Crystals of three elements: elastic constant C44, elastic constant C12, mean nearest-neighbour distance and shear modulus

Here we turn to 7 crystals of three elements, whose elastic constant C44, elastic constant C12, mean nearest-neighbour distance and shear modulus were calculated with r2SCAN. All calculations were made in VASP 6.6.1, and the table below sets out the results.

```
crystal   structure  C44 (GPa)  C12 (GPa)  mean nearest-neighbour distance (Å)  shear modulus (GPa)
Cu2HgCl4      I-42m        0.9      21.45                                2.346                    3
TlAgO2         R-3m        5.8      72.56                                2.122                   19
Cs2HfI6       Fm-3m        7.4       7.60                                3.142                    6
LuTlSe2        R-3m       27.5      22.04                                2.948                   27
ScGaO3          R3c       80.0     173.62                                1.964                   84
AlGa2N3        P3m1      100.3     120.42                                1.917                  118
Ti4C3N        Pm-3m      206.3     134.34                                2.153                  209
```

The elastic constant C12 tends to run against the mean nearest-neighbour distance. Crystals whose mean nearest-neighbour distance is larger mostly show a lower elastic constant C12, though not in every case. Compare LuTlSe2 with Cu2HgCl4. The mean nearest-neighbour distance is 2.948 Å for LuTlSe2 and 2.346 Å for Cu2HgCl4, so that of LuTlSe2 is larger. Even so, the elastic constant C12 of LuTlSe2, 22.04 GPa, is higher than that of Cu2HgCl4, 21.45 GPa. The largest mean nearest-neighbour distance in the table belongs to Cs2HfI6 (3.142 Å), the smallest to AlGa2N3 (1.917 Å).